# Crystals of space group P2/m that contain nickel, calculated lattice parameter b, formation energy, lattice parameter a and net spin moment per atom

For 9 crystals of space group P2/m that contain nickel, lattice parameter b, formation energy, lattice parameter a and net spin moment per atom were calculated with LDA using VASP. The results are tabulated below.

| crystal | b (Å) | formation energy (eV/atom) | a (Å) | net moment per atom (μB) |
|---|---|---|---|---|
| Fe3Ni5 | 2.427 | 0.0042 | 4.2472 | 1.248 |
| FeCo2Ni3 | 2.409 | -0.0024 | 4.2519 | 1.242 |
| FeCoNiPt | 2.600 | -0.0240 | 4.3160 | 1.276 |
| Fe3Ni3Au2 | 2.682 | 0.1642 | 4.3889 | 1.185 |
| FeNiPtIr | 2.654 | -0.0027 | 4.4243 | 0.897 |
| Fe3Ni2Au3 | 2.728 | 0.1616 | 4.4994 | 1.097 |
| Fe3NiAu4 | 2.795 | 0.2047 | 4.5804 | 1.050 |
| Fe3CoNi8 | 3.434 | -0.0523 | 4.8804 | 1.183 |
| Mg4CdNiO6 | 3.000 | -2.3654 | 5.1947 | 0.167 |

The largest lattice parameter b is found for Fe3CoNi8 and the smallest lattice parameter b for FeCo2Ni3, at 3.434 Å and 2.409 Å. Crystals with a larger lattice parameter a mostly have a larger lattice parameter b. FeCo2Ni3 departs from this. Its lattice parameter a is larger than that of Fe3Ni5 (4.2519 Å against 4.2472 Å), yet its lattice parameter b is smaller (2.409 Å against 2.427 Å).